## Calculated band gaps for crystals that contain oxygen

For 9 crystals that contain oxygen we calculated the band gaps with RPBE, using SIESTA, and the results are collected in the following table. The calculations start from structures that had already been relaxed with PBE. The column with the mean atomic mass needs no calculation, since the formula fixes it.

| crystal | structure | band gap (eV) | mean atomic mass (u) |
|---|---|---|---|
| NaLiTi4O8 | F-43m | 0.00 | 25 |
| YTlPdO4 | I4mm | 0.00 | 66 |
| MgMnO3 | I4/mcm | 0.52 | 25 |
| BaTiAl2O6 | R32 | 1.61 | 34 |
| ZrTiO4 | Cmmm | 2.03 | 34 |
| Ba2HfTiO6 | Pmm2 | 2.42 | 60 |
| ScPb2AsO6 | Imm2 | 2.50 | 63 |
| LaAsO3 | P2_1/m | 2.74 | 52 |
| Al3GaO6 | R3 | 4.59 | 25 |

In this table the mean atomic mass and the band gap are not related in any clear way.

These calculations say nothing about whether every crystal here can be synthesised. Some of them are known only from calculations.